## Computed surface energy, work function and mean nearest-neighbour distance for films with (0001) faces that contain tin

Using VASP 6.6.1 at the r2SCAN level, I obtained the surface energy, work function and mean nearest-neighbour distance for 7 films with (0001) faces that contain tin, as tabulated below.

| crystal | crystal structure | film | surface energy (J/m²) | work function (eV) | mean nearest-neighbour distance (Å) |
|---|---|---|---|---|---|
| Ti3Sn(0001) | P6_3/mmc | 4.7 Å | 1.649 | 4.281 | 2.7668 |
| Mg2PtSn(0001) | P6_3/mmc | 16.9 Å | 0.945 | 2.641 | 2.7114 |
| ScSn3(0001) | P6_3/mmc | 11.3 Å | 0.402 | 3.866 | 3.1178 |
| Ni3Sn(0001) | P6_3/mmc | 8.4 Å | 1.553 | 4.808 | 2.5179 |
| Cu3Sn(0001) | P6_3/mmc | 6.4 Å | 1.065 | 4.638 | 2.6201 |
| BaSn3(0001) | P6_3/mmc | 8.1 Å | 0.497 | 3.633 | 3.1944 |
| WSn2(0001) | P6_222 | 15.0 Å | 0.961 | 4.149 | 2.7922 |

Crystals with a higher surface energy tend to have a larger work function as well. An exception is found for Mg2PtSn(0001) and ScSn3(0001): the surface energy of Mg2PtSn(0001) is higher (0.945 J/m² against 0.402 J/m²), yet its work function is smaller (2.641 eV against 3.866 eV).